Calculations with SevenNet-0 in SevenNet provided the transverse speed of sound, volume per atom and Young's modulus of 9 crystals that contain indium, which are presented in the following table.

| crystal | structure | transverse speed of sound (km/s) | volume per atom (Å³) | Young's modulus (GPa) |
|---|---|---|---|---|
| AlInCu2O4 | C2/m | 2.89 | 12.265 | 126.55 |
| ZnInNiSn | P3m1 | 1.54 | 19.450 | 50.50 |
| In2Cd3GeO8 | Cm | 2.06 | 14.187 | 75.80 |
| MnInNiRh | Pmmm | 1.91 | 14.970 | 93.17 |
| Lu3InS4 | Pm-3m | 1.55 | 20.472 | 52.01 |
| AlGaIn2Se6 | Cm | 1.66 | 25.317 | 38.82 |
| GaInSn2O6 | R3 | 2.63 | 13.066 | 122.83 |
| InCuSeS | P-4 | 1.79 | 23.465 | 44.71 |
| In6P5N | C222 | 2.17 | 24.350 | 60.80 |

Of all entries, AlGaIn2Se6 has the largest volume per atom and AlInCu2O4 the smallest volume per atom, at 25.317 Å³ and 12.265 Å³ respectively. The data suggest an inverse tendency: where the Young's modulus is higher, the volume per atom is usually smaller. In6P5N and ZnInNiSn go against this tendency. In6P5N has the higher Young's modulus of the two (60.80 GPa against 50.50 GPa). Yet its volume per atom is larger: 24.350 Å³ against 19.450 Å³. The mean volume per atom is 13.173 Å³ for the 3 entries that contain oxygen and 21.337 Å³ for all other entries.

Calculations of this type leave open whether all of these crystals can be made. Several of them exist only on paper.